## Calculated gap between filled and empty levels and defect formation energy across point defects in crystals that contain sulfur

Using PBEsol in VASP, we calculated the gap between filled and empty levels and defect formation energy of 18 point defects in crystals that contain sulfur, and the results are listed below.

\begin{tabular}{lrrrr}
\hline
crystal & crystal structure & defect & gap between filled and empty levels (eV) & defect formation energy (eV) \\
\hline
ZnS & P4\_2/mnm & S vacancy, cell of 31 atoms & 2.28 & 3.429 \\
SrCu2S2 & I4/mmm & H interstitial, cell of 46 atoms & 0.00 & 1.524 \\
SnS2 & Fd-3m & Cu interstitial, cell of 25 atoms & 0.00 & -0.351 \\
Cd3TeSeS & P3m1 & Te-on-S antisite, −1.5\% biaxial strain in the (0001) plane, cell of 24 atoms & 0.04 & 0.561 \\
Ge3TeSeS & P3m1 & Ge-on-S antisite, cell of 24 atoms & 0.00 & 1.308 \\
MgCdSeS & Pmm2 & Cd vacancy, cell of 31 atoms & 1.26 & 3.692 \\
PtSnS4 & Imma & S-on-Pt antisite, cell of 24 atoms & 0.71 & 2.624 \\
CuAgS & Cmcm & S-on-Ag antisite, cell of 24 atoms & 0.00 & 0.652 \\
Zn2SeS & R3m & S-on-Se antisite, cell of 28 atoms & 1.48 & -0.331 \\
GeSeS & – & Se-on-Ge antisite, sheet, cell of 36 atoms & 0.00 & 0.979 \\
MgAl2S4 & spinel & Al-on-Mg antisite, cell of 28 atoms & 0.00 & 1.788 \\
LaAgSO & P4/nmm & Ag-on-S antisite, cell of 32 atoms & 0.00 & 3.255 \\
Sb4Se5S & – & S-on-Se antisite (site 1 of 3), sheet, cell of 20 atoms & 0.42 & -0.075 \\
Cd2TeS & R3m & H interstitial, cell of 29 atoms & 0.00 & 1.296 \\
TiP2S6 & Fdd2 & Ti vacancy, cell of 35 atoms & 0.93 & 6.420 \\
Zn2Hg2SeS3 & P3m1 & Zn-on-Hg antisite (next to 1 S and 3 Se), cell of 32 atoms & 0.00 & -1.231 \\
CaGa2S4 & Cccm & Ca vacancy, cell of 27 atoms & 0.00 & 7.240 \\
Ge2TeS & Pm & Ge interstitial, cell of 33 atoms & 0.00 & 0.895 \\
\hline
\end{tabular}

Knowing the gap between filled and empty levels of a crystal in this set tells you little about its defect formation energy. Of all entries, the Ca vacancy in CaGa2S4 has the highest defect formation energy at 7.240 eV, and the Zn-on-Hg antisite in Zn2Hg2SeS3 has the lowest defect formation energy at -1.231 eV. The defects here carry no charge. Energies are given for atoms exchanged with the pure elements.